Here we turn to 10 crystals of space group F-43m. Their density of states near the Fermi level and Fermi velocity, as listed in the table, come from calculations with PBEsol performed in CP2K. The column for mean atomic mass stands apart from the others, being derived from the formula rather than calculated.

| crystal | DOS within 0.2 eV of the Fermi level (states/eV per atom) | mean atomic mass (u) | mean Fermi velocity (×10⁵ m/s) |
|---|---|---|---|
| AlNiRuW | 0.73 | 92.65 | 3.0 |
| Mn2IrGe | 0.71 | 93.68 | 2.1 |
| MnNiRuGe | 0.68 | 71.83 | 3.1 |
| TaAlNiAg | 0.53 | 93.62 | 4.4 |
| AgPd2Sn | 0.38 | 109.86 | 9.5 |
| CuAgPdSn | 0.33 | 99.14 | 10.2 |
| Li2InAg | 0.31 | 59.14 | 10.6 |
| Li2CdPt | 0.30 | 80.34 | 8.0 |
| LiCdAuSn | 0.26 | 108.76 | 10.1 |
| Li2TlCd | 0.25 | 82.67 | 11.0 |

- The Fermi velocity ranges from 2.1 ×10⁵ m/s for Mn2IrGe to 11.0 ×10⁵ m/s for Li2TlCd.
- A higher Fermi velocity generally goes along with a lower density of states near the Fermi level in this table.
- Counter to this trend, the Fermi velocity of CuAgPdSn (10.2 ×10⁵ m/s) is higher than that of Li2CdPt (8.0 ×10⁵ m/s), and yet the density of states near the Fermi level of CuAgPdSn (0.33 states/eV per atom) is higher than that of Li2CdPt (0.30 states/eV per atom).
- Another departure concerns Li2InAg, whose Fermi velocity of 10.6 ×10⁵ m/s is higher than the 10.1 ×10⁵ m/s of LiCdAuSn. Even so, the density of states near the Fermi level of Li2InAg (0.31 states/eV per atom) is higher than that of LiCdAuSn (0.26 states/eV per atom).
- Splitting the table, one finds a mean Fermi velocity of 3.5 ×10⁵ m/s among the 3 crystals that contain nickel and of 8.8 ×10⁵ m/s among the others.

Some of the crystals considered here exist only on paper. The calculations say nothing about whether each can be made.